For 6 crystals of space group P6_3mc, the maximum zone-centre phonon frequency without LO shift, mean nearest-neighbour distance and minimum optical phonon frequency were calculated with rev-vdW-DF2 using Quantum ESPRESSO. The results are tabulated below.

```
crystal  max. phonon at Γ, no LO shift (cm⁻¹)  mean nearest-neighbour distance (Å)  min. optical phonon at Γ (cm⁻¹)
MoTeSe                                    315                                 2.61                            26.10
SnS                                       263                                 2.69                            43.00
PbS                                       238                                 2.89                            33.28
LaTeCl                                    184                                 3.02                            43.65
PbBr2                                     143                                 3.06                            19.28
PbI2                                      123                                 3.25                            11.17
```

The mean nearest-neighbour distance was largest for PbI2 (3.25 Å) and smallest for MoTeSe (2.61 Å). No crystal broke the pattern: the sequence by mean nearest-neighbour distance was the sequence by maximum zone-centre phonon frequency without LO shift read backwards.